### Calculated lattice parameter a and band gap of crystals of space group Fm-3m that contain oxygen

The lattice parameter a and band gap listed here for 10 crystals of space group Fm-3m that contain oxygen are calculated values. We obtained them with revTPSS in VASP 6.6.1. Unlike the other columns, the mean atomic mass does not come from the calculations but from the formula of each crystal.

| crystal | a (Å) | mean atomic mass (u) | band gap (eV) |
|---|---|---|---|
| Sr2TaAlO6 | 7.81 | 47.92 | 3.6 |
| LuYAl2O6 | 7.35 | 41.38 | 3.0 |
| Sr2NbAlO6 | 7.84 | 39.11 | 2.9 |
| Sr2MgWO6 | 7.94 | 47.94 | 2.8 |
| K2TaNbO6 | 8.02 | 44.80 | 1.8 |
| Rb2TaNbO6 | 8.10 | 54.08 | 1.7 |
| Sr2ZnTeO6 | 7.98 | 46.42 | 1.4 |
| Ba2ZnTeO6 | 8.18 | 56.36 | 0.8 |
| Sr2AlBiO6 | 7.99 | 50.72 | 0.2 |
| Ba2TiTaO6 | 8.11 | 59.95 | 0.0 |

Ba2ZnTeO6 has the largest lattice parameter a in the table, at 8.18 Å. The smallest lattice parameter a belongs to LuYAl2O6, at 7.35 Å. As a rule, the band gap is smaller where the lattice parameter a is larger. This is a tendency, not a strict law.

K2TaNbO6 and Sr2ZnTeO6 go against this tendency. K2TaNbO6 has the larger lattice parameter a of the two (8.02 Å against 7.98 Å), yet its band gap (1.8 eV) is larger than that of Sr2ZnTeO6 (1.4 eV). On average, the lattice parameter a is 7.75 Å for the 4 crystals that contain aluminium, and 8.05 Å for the rest.